### Substitution energy and density of states near the Fermi level for a set of germanium-doped crystals

Here are the substitution energy and density of states near the Fermi level I calculated for 7 germanium-doped crystals, using PBE as implemented in SIESTA.

| crystal | crystal structure | defect | substitution energy (eV) | DOS within 0.4 eV of the Fermi level (states/eV per atom) |
|---|---|---|---|---|
| BaGaCuP2 | I-4m2 | Ge-doped, cell of 25 atoms | 1.13 | 0.181 |
| Cu4SbAs | P4mm | Ge-doped, +2.25% biaxial strain in the (001) plane, cell of 24 atoms | 0.07 | 0.321 |
| Cu2Sb | P4/nmm | Ge-doped, cell of 24 atoms | 0.16 | 0.303 |
| TiTaAl4 | Imma | Ge-doped, cell of 24 atoms | 0.44 | 0.483 |
| Ta2Si | I4/mcm | Ge-doped, cell of 24 atoms | 0.98 | 0.597 |
| ZrTiSi2 | Pmn2_1 | Ge-doped, cell of 32 atoms | 0.41 | 0.380 |
| Ga3Te4 | Fd-3m | Ge-doped, cell of 28 atoms | 0.33 | 0.308 |

The highest density of states near the Fermi level belongs to Ge-doped Ta2Si and the lowest density of states near the Fermi level belongs to Ge-doped BaGaCuP2, with values of 0.597 states/eV per atom and 0.181 states/eV per atom. As far as this table goes, the density of states near the Fermi level shows no clear dependence on the substitution energy. The mean density of states near the Fermi level is 0.268 states/eV per atom for the 3 crystals that contain copper and 0.442 states/eV per atom for all the others. Each defect is neutral, and its energy is for atoms exchanged with the pure elements.